The Fermi velocities of crystals that contain germanium from calculations

We use VASP 6.6.1 with BLYP to calculate the Fermi velocities of 6 crystals that contain germanium. The table shows the results. The calculations use crystal structures that we relax beforehand with PBEsol. Unlike the other columns, the mean atomic mass is not a calculated result but follows from the formula.

```
crystal	mean Fermi velocity (×10⁵ m/s)	mean atomic mass (u)
Si2GeC (R3m)	7.786	35.2
SiGeP2 (Cm)	12.805	40.7
Ge3C (P3m1)	4.450	57.5
FeGe (P6_3/mmc)	2.583	64.2
FeGe (zinc blende)	1.820	64.2
V2GeSn (Pmmm)	3.499	73.3
```

As a rule, the table shows a lower Fermi velocity for crystals whose mean atomic mass is higher. The trend breaks for V2GeSn and FeGe (zinc blende). Although the mean atomic mass of V2GeSn is higher (73.3 u, compared with 64.2 u for FeGe (zinc blende)), the Fermi velocity of V2GeSn is higher (3.499 ×10⁵ m/s, compared with 1.820 ×10⁵ m/s). SiGeP2 has the highest Fermi velocity in the table (12.805 ×10⁵ m/s), and FeGe (zinc blende) has the lowest Fermi velocity (1.820 ×10⁵ m/s).